# Screening of crystals that contain iridium by heat capacity at 300 K and elastic constant C12

The table below lists the heat capacity at 300 K and elastic constant C12 of 6 crystals that contain iridium, all calculated with PBEsol in Quantum ESPRESSO.

<table>
<tr><th>crystal</th><th>structure</th><th>isobaric heat capacity at 300 K (J/(K·mol of atoms))</th><th>C12 (GPa)</th></tr>
<tr><td>Al2RhIr</td><td>P4/mmm</td><td>22.75</td><td>174</td></tr>
<tr><td>CuIr</td><td>P4/mmm</td><td>25.23</td><td>207</td></tr>
<tr><td>ZrIr3</td><td>Cu3Au type</td><td>24.58</td><td>225</td></tr>
<tr><td>GaIr</td><td>CsCl type</td><td>24.23</td><td>227</td></tr>
<tr><td>HfIr3</td><td>Cu3Au type</td><td>24.77</td><td>235</td></tr>
<tr><td>TiIr3</td><td>Cu3Au type</td><td>24.34</td><td>247</td></tr>
</table>

TiIr3 stands out with the highest elastic constant C12 in the table (247 GPa), and Al2RhIr has the lowest elastic constant C12 (174 GPa). There is no clear link between the elastic constant C12 and the heat capacity at 300 K in these results. Replacing one element by heavier members of its group gives TiIr3 247 GPa, ZrIr3 225 GPa, HfIr3 235 GPa, with the elastic constant C12 moving up and down rather than one way.